We begin with a table of 6 point defects in crystals that contain fluorine, giving the maximum atomic spin moment and maximum gap near the Fermi level of each as calculated with HSE06 in the unnamed program. All geometries were taken from earlier relaxations with PBE.

<table>
<tr><th>crystal</th><th>crystal structure</th><th>defect</th><th>max. spin moment of an atom (μB)</th><th>max. gap near the Fermi level (eV)</th></tr>
<tr><td>La2SbClF2</td><td>P4mm</td><td>F vacancy, cell of 23 atoms</td><td>0.046</td><td>0.45</td></tr>
<tr><td>LiF</td><td>rock salt</td><td>Li vacancy, cell of 53 atoms</td><td>0.108</td><td>10.76</td></tr>
<tr><td>CaClF</td><td>P6_3/mmc</td><td>F vacancy, cell of 23 atoms</td><td>0.045</td><td>4.99</td></tr>
<tr><td>CdSnF6</td><td>R-3</td><td>Bi-doped, +3% biaxial strain in the (0001) plane, cell of 32 atoms</td><td>0.149</td><td>2.94</td></tr>
<tr><td>NaCo5O3F5</td><td>Cm</td><td>Co vacancy (next to 4 F and 2 O), cell of 27 atoms</td><td>2.989</td><td>0.72</td></tr>
<tr><td>ZrZnF6</td><td>Fm-3m</td><td>F interstitial, cell of 33 atoms</td><td>0.589</td><td>5.94</td></tr>
</table>

Knowing the maximum atomic spin moment of a crystal in this table tells us little about its maximum gap near the Fermi level. At one end of the range of maximum gaps near the Fermi level stands the Li vacancy in LiF, with 10.76 eV. At the other end is the F vacancy in La2SbClF2, with 0.45 eV.